Calculated band gaps of crystals with the zinc-blende structure

In the table that follows, 11 crystals with the zinc-blende structure are listed together with their band gaps. These values were not measured but calculated, with G0W0@PBE in ABINIT. Relaxation of the crystal structures had been carried out earlier, with PBE. The column with the mean atomic mass did not come from the calculations but from the formulas.

| crystal | mean atomic mass (u) | band gap (eV) |
|---|---|---|
| KCl | 37.27 | 8.01 |
| MgO | 20.15 | 5.65 |
| TlCl | 119.91 | 5.20 |
| MgTe | 75.95 | 3.56 |
| YN | 51.46 | 2.58 |
| SiC | 20.05 | 2.16 |
| ZnTe | 96.49 | 1.74 |
| AlSb | 74.37 | 1.71 |
| InP | 72.90 | 1.03 |
| SiGe | 50.36 | 1.03 |
| CuBr | 71.72 | 0.96 |

Across these crystals, the band gap did not follow the mean atomic mass in any recognisable way.